Calculated values of change in volume per atom and distance to the site's neighbours are given below for 10 point defects in crystals that contain sulfur. All calculations were performed with PBE+D3(BJ) in VASP 6.6.1.

| crystal | crystal structure | defect | change in volume (%) | mean distance to neighbours (Å) |
|---|---|---|---|---|
| Zr2SeS3 | P3m1 | 16.7% As | -0.352 | 2.7504 |
| VMoS4 | P-6m2 | Br-doped, cell of 24 atoms | 1.428 | 2.5389 |
| MgAl2Se2S2 | R-3m | Cl-doped, −2.4% biaxial strain in the (0001) plane, cell of 28 atoms | 0.417 | 2.6305 |
| CuH2SO5 | P-1 | 5% N | -0.174 | 1.5762 |
| WMoTeS3 | P3m1 | 16.7% Cl | 0.960 | 2.5837 |
| HfSeS | P2/m | P-doped, cell of 24 atoms | -2.017 | 2.5328 |
| SiSeS | P3m1 | Al-doped, cell of 27 atoms | 0.633 | 2.4596 |
| Mo2SeS3 | Pmn2_1 | 25% Sb | 7.075 | 2.6490 |
| Sb2SeSI2 | Pmn2_1 | Pb-doped, cell of 24 atoms | 0.338 | 3.0441 |
| VReS4 | P-6m2 | 6.25% Sb | 2.213 | 2.8306 |

No consistent tendency links the change in volume per atom to the distance to the site's neighbours among the listed crystals. Although the distance to the site's neighbours is almost equal for Cl-doped MgAl2Se2S2 (2.6305 Å) and Mo2SeS3 with 25% Sb (2.6490 Å), the change in volume per atom differs clearly, at 0.417 % against 7.075 %. A mean change in volume per atom of 3.154 % is found for the 3 crystals that contain molybdenum. For the others, the mean is 0.151 %.